**Calculated density of states near the Fermi level and energy above the bulk of sheets that contain sulfur**

The table below lists 17 sheets that contain sulfur with their density of states near the Fermi level and energy above the bulk. All values were calculated with PBE+D3(BJ) in VASP.

| crystal | form | DOS within 0.2 eV of the Fermi level (states/eV per atom) | energy above the bulk (J/m²) |
|---|---|---|---|
| PtTeS | 2 layers | 0.7 | 1.050 |
| CoSO | 2 layers | 1.2 | 0.720 |
| VWTeS3 | 2 layers | 0.6 | 0.654 |
| NbWSe3S | 2 layers | 0.6 | 0.638 |
| NbMo2S6 | 2 layers | 0.4 | 0.635 |
| TiPdMoS6 | 3 layers | 0.2 | 0.622 |
| ReW3Se2S6 | single layer | 0.4 | 0.606 |
| VPtSe3S | single layer | 0.4 | 0.591 |
| TiWSe2S2 | 2 layers | 0.4 | 0.588 |
| HfW2MoSe4S4 | 2 layers | 0.4 | 0.583 |
| Mo4Te7S | 2 layers | 0.3 | 0.582 |
| TiS2 | 5 layers | 0.2 | 0.574 |
| HfPtTe2S2 | 2 layers | 0.2 | 0.552 |
| Ta2PdSe3S3 | single layer | 0.1 | 0.525 |
| Zr2HfTaS8 | 2 layers | 0.3 | 0.474 |
| V2AsPS6 | single layer | 0.5 | 0.392 |
| HfTaSn2S8 | 2 layers | 0.1 | 0.378 |

PtTeS comes out on top in energy above the bulk, at 1.050 J/m², while HfTaSn2S8 sits at the bottom with 0.378 J/m². If you compare pairs of crystals, the one with the higher energy above the bulk mostly also has the higher density of states near the Fermi level. Compare TiPdMoS6 with V2AsPS6: TiPdMoS6 has a higher energy above the bulk (0.622 J/m² versus 0.392 J/m²), and still its density of states near the Fermi level of 0.2 states/eV per atom is lower than the 0.5 states/eV per atom of V2AsPS6.